### Computed volume per atom and lattice parameter c of selected crystals of space group R32

The following table gives calculated volume per atom and lattice parameter c for 10 crystals of space group R32. The calculations used GFN1-xTB and were carried out with tblite 0.8.0.

| crystal | volume per atom (Å³) | c (Å) |
|---|---|---|
| ScGa3O6 | 10.1 | 27.51 |
| B5SbN6 | 10.2 | 19.50 |
| Ru11Mo | 14.5 | 26.38 |
| Ru11W | 14.3 | 26.28 |
| B6AsN5 | 10.2 | 19.85 |
| NbRu11 | 14.3 | 26.21 |
| Ga3InO6 | 11.0 | 28.20 |
| TaRu11 | 14.1 | 26.08 |
| AlGa3O6 | 10.3 | 27.85 |
| B3PN2 | 12.0 | 25.47 |

Of the crystals listed, Ru11Mo has the largest volume per atom (14.5 Å³) and ScGa3O6 the smallest (10.1 Å³). Within the present data, the volume per atom gives little indication of the lattice parameter c. The mean volume per atom is 14.3 Å³ for the 4 crystals that contain ruthenium and 10.6 Å³ for the rest of the table.